## Calculated distance to the site's neighbours, maximum gap near the Fermi level and change in volume per atom for germanium-doped crystals that contain oxygen

The table lists distance to the site's neighbours, maximum gap near the Fermi level and change in volume per atom for 13 germanium-doped crystals that contain oxygen. All values were calculated with r2SCAN+rVV10 in the unnamed code.

| crystal | crystal structure | defect | mean distance to neighbours (Å) | max. gap near the Fermi level (eV) | change in volume (%) |
|---|---|---|---|---|---|
| In2Si2O7 | C2/m | Ge-doped, cell of 33 atoms | 2.1063 | 2.26 | −1.083 |
| ZnGa2O4 | spinel | Ge-doped, cell of 28 atoms | 2.0896 | 1.48 | 2.992 |
| YAlO3 | Pnma | Ge-doped, cell of 40 atoms | 2.0308 | 4.08 | 2.546 |
| Sr4SnO6 | R-3c | Ge-doped, cell of 44 atoms | 1.9633 | 3.62 | −1.475 |
| In2O3 | R-3c | Ge-doped, cell of 40 atoms | 1.9627 | 1.62 | −0.947 |
| BaSnO3 | cubic perovskite | Ge-doped, cell of 40 atoms | 1.9562 | 1.43 | −1.899 |
| AlPO4 | I-4 | Ge-doped, cell of 30 atoms | 1.9207 | 3.68 | 0.403 |
| Ta2O5 | C2/c | Ge-doped, cell of 28 atoms | 1.9008 | 2.92 | −1.634 |
| InGaZnO4 | R3m | Ge-doped, cell of 28 atoms | 1.8682 | 1.55 | 1.157 |
| ZnGaNO | Pca2_1 | Ge-doped, cell of 32 atoms | 1.8564 | 1.64 | 0.848 |
| HgO | P3_221 | Ge-doped, cell of 24 atoms | 1.7725 | 0.46 | −3.174 |
| AlAgO2 | Pna2_1 | Ge-doped, cell of 32 atoms | 1.7546 | 1.06 | 1.768 |
| ZrSiO4 | I4_1/amd | Ge-doped, cell of 36 atoms | 1.7245 | 5.23 | 1.286 |

Knowing the distance to the site's neighbours of a crystal here does not help to guess its maximum gap near the Fermi level.